Table of surface energy and mean nearest-neighbour distance for films with (110) faces that contain silver

Using LAMMPS with EAM, I obtained surface energy and mean nearest-neighbour distance for 18 films with (110) faces that contain silver. These are listed in the table.

| crystal | crystal structure | film | surface energy (J/m²) | mean nearest-neighbour distance (Å) |
|---|---|---|---|---|
| Co2CuAg(110) | P4mm | 5.7 Å | 1.476 | 2.4911 |
| Co2Ag(110) | I4/mmm | 7.5 Å | 1.457 | 2.5004 |
| CoCu2Ag(110) | P4/mmm | 7.6 Å | 1.384 | 2.5261 |
| CuAg(110) | P4/nmm | 4.0 Å | 1.230 | 2.5419 |
| CoCuAg2(110) | P4mm | 7.7 Å | 1.227 | 2.5516 |
| Cu2AgPt(110) | Pmm2 | 6.6 Å | 1.599 | 2.5649 |
| NiAg3(110) | P4/mmm | 4.0 Å | 1.092 | 2.6292 |
| NiAg2Pd(110) | Pmmm | 9.1 Å | 1.150 | 2.6383 |
| Al2CuAg(110) | P4mm | 6.0 Å | 1.127 | 2.6866 |
| Al5NiAg2(110) | Pmm2 | 7.0 Å | 1.013 | 2.7280 |
| AgAu5(110) | C2/m | 10.9 Å | 1.181 | 2.7430 |
| Ag5Au4(110) | I4/mmm | 6.1 Å | 1.213 | 2.7933 |
| Al3Ag(110) | P2/c | 14.3 Å | 1.120 | 2.8069 |
| Ag(110) | fcc | 10.0 Å | 0.764 | 2.8416 |
| ZrAg5(110) | P4/mmm | 8.3 Å | 1.147 | 2.8497 |
| Ag8Au(110) | I4/mmm | 18.2 Å | 0.912 | 2.8526 |
| Ti2Ag(110) | I4/mmm | 10.4 Å | 1.269 | 2.8806 |
| AgPb(110) | CsCl type | 7.8 Å | 0.566 | 3.0487 |

In most cases a higher surface energy goes along with a smaller mean nearest-neighbour distance. This does not hold for Ti2Ag(110) and NiAg3(110). Although Ti2Ag(110) has the higher surface energy (1.269 J/m² against 1.092 J/m²), its mean nearest-neighbour distance of 2.8806 Å is larger than that of NiAg3(110), 2.6292 Å. The largest value of mean nearest-neighbour distance in this set, 3.0487 Å, is that of AgPb(110). The smallest, 2.4911 Å, is that of Co2CuAg(110).